**Crystals that contain carbon compared by density and minimum optical phonon frequency**

The table lists the density and minimum optical phonon frequency of 7 crystals that contain carbon, calculated with PBEsol in VASP.

```
crystal   structure  density (g/cm³)  min. optical phonon at Γ (cm⁻¹)
Si4PbC5        P3m1              5.4                               79
Hf3TaC4      P4/mmm             13.4                              115
Ti2WMoC4       C2/m              8.8                              134
ZrTaC2         R-3m             10.5                              152
CaC2            P-1              2.3                              239
SiC5           P3m1              3.4                              279
LiC            Immm              1.4                              291
```

The extremes of minimum optical phonon frequency are LiC with 291 cm⁻¹ and Si4PbC5 with 79 cm⁻¹. On the whole, the minimum optical phonon frequency is lower where the density is higher. Compare ZrTaC2 with Si4PbC5: the density is 10.5 g/cm³ and 5.4 g/cm³ respectively, so ZrTaC2 has the higher density, yet its minimum optical phonon frequency is higher (152 cm⁻¹ against 79 cm⁻¹).